### Table of net spin moment per atom and density of states near the Fermi level for crystals that contain platinum

This table collects the net spin moment per atom and density of states near the Fermi level of 14 crystals that contain platinum. The values come from PBEsol calculations carried out in FLEUR. The structures used here are those obtained by relaxation with PBE. It should be kept in mind that such calculations do not establish whether these crystals can all be made. Some exist only on paper.

| crystal | structure | net moment per atom (μB) | DOS within 0.2 eV of the Fermi level (states/eV per atom) |
|---|---|---|---|
| Ni2Pt | I4/mmm | 0.55 | 1.64 |
| MnNi6Pt | P4/mmm | 0.88 | 1.51 |
| CoNi6Pt | P4/mmm | 0.75 | 1.49 |
| Ni2PdPt | P4mm | 0.49 | 1.48 |
| FeCoNi3Pt3 | P-4m2 | 1.03 | 1.22 |
| CoNiPt2 | Pmmm | 0.84 | 1.17 |
| MnFeNiPt | Pmmm | 1.79 | 1.09 |
| FeCoPt2 | Pmmm | 1.38 | 1.03 |
| CoCuPt2 | Pmmm | 0.67 | 0.92 |
| Fe6NiPt | P4/mmm | 2.18 | 0.91 |
| Mn5Co3Pt2 | P4/mmm | 2.03 | 0.85 |
| Fe4Pt | R-3m | 2.26 | 0.75 |
| Al4CoNi2Pt | I4/mmm | 0.11 | 0.52 |
| Al2CoPt | P4/mmm | 0.18 | 0.36 |

Sorting by density of states near the Fermi level gives no consistent order in net spin moment per atom. At the two ends of the range in net spin moment per atom stand Fe4Pt, with 2.26 μB, and Al4CoNi2Pt, with 0.11 μB.